This table covers 11 films with (010) faces. The columns give band gap and ionisation energy, calculated with HSE06@PBE using GPAW. Structure relaxation was done separately, with PBE.

```
crystal        crystal structure              film  band gap (eV)  ionisation energy (eV)
GeSnTeS(010)                  Cm             6.3 Å           0.88                     4.9
ZrO2(010)                 P2_1/c             5.2 Å           3.70                     5.1
BaSeS(010)                    Cc             9.8 Å           2.18                     5.0
Zn6Se5S(010)                  Cm            18.1 Å           2.52                     6.4
Mg2ZnO3(010)                C2/m             4.5 Å           2.49                     6.3
HfO2(010)                 Pca2_1             5.1 Å           5.17                     8.4
ZrHfO4(010)               P2_1/m             7.2 Å           5.52                     7.2
Ga2Te3(010)                   Cc            19.3 Å           1.17                     5.3
SiGe(010)                   Pmm2  13.9 Å, H-capped           1.56                     4.9
AlGa2As3(010)               Imm2            12.2 Å           1.60                     5.5
Ag2GeS3(010)              Cmc2_1            10.6 Å           2.00                     6.4
```

- The ionisation energy and the band gap tend to rise together.
- Ag2GeS3(010) and ZrO2(010) go against the tendency. The ionisation energy is higher for Ag2GeS3(010), at 6.4 eV against 5.1 eV. Its band gap is still smaller, at 2.00 eV against 3.70 eV.
- Ga2Te3(010) likewise runs against the tendency when compared with BaSeS(010). The ionisation energy of Ga2Te3(010) is 5.3 eV, which is higher than the 5.0 eV of BaSeS(010). Its band gap, however, is 1.17 eV and thus smaller than 2.18 eV.